Each of the 11 crystals of space group Pm in this table has its formation energy, density and mean nearest-neighbour distance from an LDA calculation run in SIESTA.

| crystal | formation energy (eV/atom) | density (g/cm³) | mean nearest-neighbour distance (Å) |
|---|---|---|---|
| SiGe5P8 | 0.25 | 3.4 | 2.32 |
| Si3Ge3N8 | -1.02 | 4.4 | 1.77 |
| ZrHfTeSe3 | -1.26 | 7.1 | 2.68 |
| GaAgTeSe | -0.17 | 7.3 | 2.67 |
| ReW2MoS8 | -0.91 | 7.3 | 2.39 |
| Co2Pd2Si3Ge | -0.59 | 7.8 | 2.30 |
| Ni2Ru2SiGe3 | -0.34 | 8.8 | 2.36 |
| Hf3TiAlSi3 | -0.77 | 8.9 | 2.53 |
| ZrHfCoP | -1.05 | 9.6 | 2.44 |
| CoPtSi2 | -0.73 | 10.0 | 2.29 |
| Hf3IrSi4 | -0.71 | 11.2 | 2.52 |

At the top stands SiGe5P8, whose formation energy of 0.25 eV/atom is the highest in the table. At the other end lies ZrHfTeSe3, at -1.26 eV/atom. Set against each other, the formation energies and mean nearest-neighbour distances of these crystals scatter without a clear pattern. The 4 crystals that contain hafnium have a mean formation energy of -0.95 eV/atom, against -0.50 eV/atom for the rest. LDA tends to underestimate volumes slightly, and the densities are correspondingly slightly high.